# Calculated maximum shift of a host atom, defect formation energy and outward shift of the neighbours, oxygen vacancies in crystals that contain oxygen

The maximum shift of a host atom, defect formation energy and outward shift of the neighbours given here for 17 oxygen vacancies in crystals that contain oxygen came from SevenNet-l3i5 calculations run in SevenNet 0.13.0.

```
crystal	crystal structure	defect	max. shift of a host atom (Å)	defect formation energy (eV)	mean outward shift of neighbours (Å)
ScAlO3	R32	O vacancy (next to 2 Al), cell of 39 atoms	0.225	7.807	0.22
TaNbO5	Pm	O vacancy (next to 2 Nb), cell of 27 atoms	0.260	4.182	0.08
YTaO4	P2/c	O vacancy (4-fold site), cell of 23 atoms	0.195	6.322	-0.05
Mg4SiGeO8	P3m1	O vacancy (site 4 of 4), cell of 27 atoms	0.305	4.157	-0.30
SnSiO4	Cmmm	O vacancy (4-fold site), cell of 23 atoms	0.812	3.202	-0.22
Mg2ZnO3	I4/mmm	O vacancy (next to 5 Mg and 1 Zn), +0.75% biaxial strain in the (001) plane, cell of 29 atoms	0.412	6.060	-0.01
Zr3HfO8	Immm	O vacancy (site 1 of 3), cell of 23 atoms	0.085	6.539	0.04
BaSrTi2O6	R3m	O vacancy (5-fold site), cell of 39 atoms	0.224	5.129	0.12
Ba2ZrHfO6	P4/mmm	O vacancy (next to 2 Zr), cell of 29 atoms	0.163	6.426	0.03
BaAl5O9	P6_3/mmc	O vacancy (site 3 of 3), cell of 29 atoms	0.256	1.598	0.18
AlInO3	P6_3/mmc	O vacancy (4-fold site), cell of 29 atoms	0.253	4.571	0.25
InAgSe2O8	C2/m	O vacancy (site 1 of 3), cell of 35 atoms	0.543	0.664	-0.15
BiSbO4	C2/c	O vacancy (3-fold site), cell of 35 atoms	0.534	2.867	0.16
BaZrO3	cubic perovskite	O vacancy, cell of 34 atoms	0.124	6.216	0.05
NbAlO4	Cmmm	O vacancy (next to 1 Al and 2 Nb), +2% biaxial strain in the (001) plane, cell of 23 atoms	0.313	4.324	0.26
Ti3NbO8	Cmmm	O vacancy (site 2 of 3), cell of 23 atoms	0.311	5.059	0.24
In2SiGeO7	Cm	O vacancy (site 4 of 5), cell of 32 atoms	0.321	3.643	-0.32
```

A higher defect formation energy tended to go with a smaller maximum shift of a host atom in this table. The O vacancy in Mg2ZnO3 and the O vacancy in BaAl5O9 did not fit this. The defect formation energy of the O vacancy in Mg2ZnO3 was higher (6.060 eV against 1.598 eV), but its maximum shift of a host atom, 0.412 Å, was larger than the 0.256 Å of the O vacancy in BaAl5O9. The O vacancy in ScAlO3 compared with the O vacancy in BaZrO3 is an exception too. Although the defect formation energy of the O vacancy in ScAlO3 is higher (7.807 eV against 6.216 eV), its maximum shift of a host atom is larger: 0.225 Å against 0.124 Å.